## Computed ionisation energy, electron affinity and band gap of selected films that contain oxygen

I calculated the ionisation energy, electron affinity and band gap for 7 films that contain oxygen with PBE+D3(BJ), using GPAW, and list the results below. Structural relaxation was done separately, with PBEsol, before these runs.

| crystal | crystal structure | film | ionisation energy (eV) | electron affinity (eV) | band gap (eV) |
|---|---|---|---|---|---|
| NaHO(010) | P2_1/m | 8.4 Å | 4.2 | 1.5 | 2.7 |
| MgSnO2(010) | P2_1/m | 3.5 Å | 4.7 | 3.0 | 1.7 |
| MgPbO2(100) | P4/nmm | 8.0 Å | 4.8 | 3.0 | 1.8 |
| AlGaO3(11-20) | R3c | 7.3 Å | 7.0 | 4.7 | 2.3 |
| Ga2O3(100) | C2/m | 6.0 Å | 7.2 | 4.9 | 2.2 |
| Zn2GeO4(110) | I-42d | 12.6 Å | 7.5 | 5.4 | 2.1 |
| SnO2(100) | rutile | 4.8 Å | 7.8 | 6.0 | 1.8 |

For these crystals, band gap and electron affinity appear unrelated. The band gap ranges from 1.7 eV for MgSnO2(010) to 2.7 eV for NaHO(010).